# Calculated elastic constant C12 and mean nearest-neighbour distance for a set of crystals that contain yttrium

This table gives calculated values of the elastic constant C12 and mean nearest-neighbour distance for 9 crystals that contain yttrium. The calculations used PBEsol and were carried out in GPAW 26.7.0. These calculations make no statement about whether the crystals can all be obtained, and certain of them are known only as computed structures.

```
crystal,structure,C12 (GPa),mean nearest-neighbour distance (Å)
YN,rock salt,82.0,2.4241
YP,rock salt,27.1,2.8003
LuYCo6B4,P6/mmm,109.7,2.1883
YAs,rock salt,23.9,2.8730
Y2O3,P-3m1,149.3,2.2530
Cs2NaYCl6,Fm-3m,10.1,2.8445
YSb,rock salt,16.8,3.0555
YBi,rock salt,16.2,3.1177
LiY3Te2S3,P-62m,40.8,2.5388
```

The elastic constant C12 ranges from 10.1 GPa for Cs2NaYCl6 to 149.3 GPa for Y2O3. Crystals with a larger mean nearest-neighbour distance generally have a lower elastic constant C12, although the relation is not strict. One deviation concerns YSb and Cs2NaYCl6. The mean nearest-neighbour distance is larger for YSb, at 3.0555 Å against 2.8445 Å, but the elastic constant C12 of YSb, 16.8 GPa, is higher than that of Cs2NaYCl6, 10.1 GPa.